## Results: formation energy, mean nearest-neighbour distance and density of crystals of space group Cmmm

In the table, 12 crystals of space group Cmmm are listed together with their formation energy, mean nearest-neighbour distance and density, obtained from SevenNet-l3i5 calculations performed in SevenNet.

```
crystal    formation energy (eV/atom)  mean nearest-neighbour distance (Å)  density (g/cm³)
TiSi                            −0.56                               2.6362            4.297
UWB4                            −0.52                               1.9994           12.240
AgSn3                            0.09                               3.1916            7.478
BiSbN2Cl2                        0.15                               2.3146            6.100
YTi2Al3O9                       −2.59                               1.8944            4.558
TaSbO4                          −2.05                               2.0465            7.296
LaGdCuO4                        −2.64                               2.1716            7.275
CuSbF4                          −1.80                               2.1458            4.659
NbV2W3                          −0.10                               2.6453           13.219
ZnCuF4                          −1.93                               1.9732            4.772
CeLuMgGe2                       −0.69                               2.7868            7.078
YSc2Al3O9                       −2.96                               1.9338            4.473
```

In general, the formation energy is higher where the mean nearest-neighbour distance is larger. Compare LaGdCuO4 and UWB4: the mean nearest-neighbour distance is larger for LaGdCuO4 (2.1716 Å against 1.9994 Å), whereas the formation energy of LaGdCuO4 is lower (−2.64 eV/atom against −0.52 eV/atom). This does not follow the tendency. Similarly, the results for CeLuMgGe2 and BiSbN2Cl2 do not fit the tendency. With 2.7868 Å and 2.3146 Å, respectively, the mean nearest-neighbour distance is larger for CeLuMgGe2, but the formation energy of CeLuMgGe2, −0.69 eV/atom, is lower than that of BiSbN2Cl2, 0.15 eV/atom. It cannot be concluded from these calculations that all of the crystals can be prepared, and some of them exist only on paper.